### Calculated distance to the site's neighbours, substitution energy and change in volume per atom of point defects in crystals that contain carbon

Each of the 8 point defects in crystals that contain carbon in the table was calculated with LDA in VASP, and the columns give the resulting distance to the site's neighbours, substitution energy and change in volume per atom.

| crystal | crystal structure | defect | mean distance to neighbours (Å) | substitution energy (eV) | change in volume (%) |
|---|---|---|---|---|---|
| Ta3AlC2 | P6_3/mmc | Ga-doped, cell of 48 atoms | 2.938 | 0.0 | -0.1 |
| NbW2C2N | P3m1 | P-doped, cell of 24 atoms | 2.320 | 3.0 | 3.8 |
| TaNb3CN3 | P4mm | W-doped, cell of 32 atoms | 2.177 | 2.0 | -0.3 |
| HfTi2CN2 | P-3m1 | W-doped, cell of 24 atoms | 2.164 | 2.4 | 0.3 |
| NbSiC2 | P6_3mc | Sb-doped, cell of 32 atoms | 2.121 | 2.9 | 0.9 |
| Zr3Si5C8 | P-4 | Al-doped, cell of 32 atoms | 2.060 | 0.1 | -4.9 |
| SiC | zinc blende | Al-doped, cell of 54 atoms | 1.966 | 1.8 | 0.6 |
| C | diamond | P-doped, cell of 54 atoms | 1.693 | 6.4 | 2.8 |

Crystals with a higher substitution energy mostly have a larger change in volume per atom as well, though not without exception. W-doped TaNb3CN3 has a higher substitution energy than Ga-doped Ta3AlC2 (2.0 eV against 0.0 eV), yet its change in volume per atom is smaller: -0.3 % against -0.1 %. Of all entries, P-doped C has the highest substitution energy, 6.4 eV, and Ga-doped Ta3AlC2 the lowest, 0.0 eV.

The defects are neutral, and their energies refer to atoms exchanged with the pure elements.